# Calculated band gap and electron affinity of films with (11-20) faces that contain oxygen

All band gap and electron affinity values in the following table come from PBE0@PBE calculations in GPAW 26.7.0. The table covers 15 films with (11-20) faces that contain oxygen. The crystal structures come from an earlier relaxation with PBE.

| crystal | crystal structure | film | band gap (eV) | electron affinity (eV) |
|---|---|---|---|---|
| Cs2O(11-20) | R-3m | 8.5 Å | 2.582 | 0.951 |
| MgZnO2(11-20) | R-3m | 4.6 Å | 2.598 | 3.527 |
| Li2NbBiO6(11-20) | R-3 | 5.3 Å | 3.200 | 5.179 |
| NaLaSeO(11-20) | R3m | 16.0 Å | 3.246 | 1.674 |
| Y2SeO2(11-20) | P-3m1 | 7.7 Å | 3.885 | 1.555 |
| BaHgO2(11-20) | R-3m | 8.4 Å | 4.383 | 1.494 |
| La2SO2(11-20) | P-3m1 | 8.1 Å | 4.502 | 0.821 |
| LaYO3(11-20) | P3m1 | 5.7 Å | 4.548 | 0.860 |
| BaSb2O6(11-20) | P-31m | 10.8 Å | 4.628 | 4.121 |
| AlGaO3(11-20) | R-3 | 9.9 Å | 4.678 | 4.137 |
| LaLu2YO6(11-20) | – | 8 Å, Y at the surface | 4.921 | 1.203 |
| LaLuO3(11-20) | P3m1 | 7.5 Å | 5.077 | 0.810 |
| Na2TaNbO6(11-20) | R-3 | 11.1 Å | 5.371 | 2.612 |
| YAlO3(11-20) | R-3c | 8.0 Å | 6.252 | 1.795 |
| LiTaO3(11-20) | R3c | 5.2 Å | 6.310 | 1.589 |

The electron affinity ranges from 0.810 eV for LaLuO3(11-20) up to 5.179 eV for Li2NbBiO6(11-20). Band gap does not follow electron affinity here in any way I can make out. Averaged over the 5 crystals that contain lanthanum, the electron affinity is 1.074 eV, against 2.696 eV for the rest.